### The mean nearest-neighbour distance and maximum zone-centre phonon frequency without LO shift of crystals of three elements, as calculated

The following table holds calculated values of the mean nearest-neighbour distance and maximum zone-centre phonon frequency without LO shift for 11 crystals of three elements. The calculations were done with rev-vdW-DF2 in CP2K 2026.2.

| crystal | mean nearest-neighbour distance (Å) | max. phonon at Γ, no LO shift (cm⁻¹) |
|---|---|---|
| InAlN2 (R-3m) | 2.16 | 592 |
| AlGeTe3 (P-31m) | 2.64 | 279 |
| LiInTe2 (P-4m2) | 2.76 | 339 |
| CaHfAs2 (R-3m) | 2.79 | 220 |
| ZrSnS4 (P2/m) | 2.58 | 320 |
| H3CCl (P2_1/c) | 1.24 | 3119 |
| InCuTe2 (P-4m2) | 2.68 | 171 |
| Hf3TiTe8 (R-3m) | 2.85 | 210 |
| GeSnTe2 (R3m) | 3.00 | 149 |
| AlIn2As3 (I-4m2) | 2.58 | 335 |
| GePbAs2 (R3m) | 2.56 | 277 |

Of all crystals listed, GeSnTe2 has the largest mean nearest-neighbour distance, at 3.00 Å, and H3CCl the smallest, at 1.24 Å. Where the maximum zone-centre phonon frequency without LO shift is higher, the mean nearest-neighbour distance is mostly smaller. This does not hold for LiInTe2 and GePbAs2. The maximum zone-centre phonon frequency without LO shift of LiInTe2 is higher (339 cm⁻¹ against 277 cm⁻¹), but its mean nearest-neighbour distance is larger, at 2.76 Å against 2.56 Å.